This table gives the mean nearest-neighbour distance and formation energy of 12 crystals that contain oxygen. The figures were calculated, using HSE06 within the unnamed code. Unlike the other columns, the mean atomic mass is fixed by the formula and was not computed.

```
crystal,structure,mean nearest-neighbour distance (Å),mean atomic mass (u),formation energy (eV/atom)
MgGeO3,R-3,1.8917,28.99,-2.203
TiGe3N4O2,P1,1.7877,35.38,-0.910
Mn2AlAgO4,I-42m,1.9164,38.59,-1.914
BaAlGaO4,P6_3,1.9189,42.58,-2.728
SrZnO2,Cmcm,2.1223,46.25,-2.146
CoPdO2,R-3m,1.9126,49.34,-1.093
ScHfTaO6,P4_2nm,2.0101,55.60,-3.420
Zn3CdHg2O6,Cm,2.0441,67.14,-0.930
Sb2SeO2,I4/mmm,2.4275,70.90,-0.763
Gd2O3,P-3m1,2.3122,72.50,-3.506
NiPbO2,Cmcm,1.9465,74.47,-1.002
La2YO2,I4/mmm,2.6970,79.74,-2.184
```

There is a tendency, rather than a strict rule, for a larger mean nearest-neighbour distance to accompany a higher mean atomic mass. The trend does not hold for SrZnO2 and NiPbO2. Although the mean nearest-neighbour distance of SrZnO2 is larger (2.1223 Å against 1.9465 Å), its mean atomic mass of 46.25 u is lower than the 74.47 u of NiPbO2. Compare also BaAlGaO4 with CoPdO2. Of the two, BaAlGaO4 has the larger mean nearest-neighbour distance, 1.9189 Å as opposed to 1.9126 Å, and yet the lower mean atomic mass, 42.58 u as opposed to 49.34 u. Although Mn2AlAgO4 and NiPbO2 are almost matched in mean nearest-neighbour distance (1.9164 Å versus 1.9465 Å), they are well apart in mean atomic mass (38.59 u versus 74.47 u).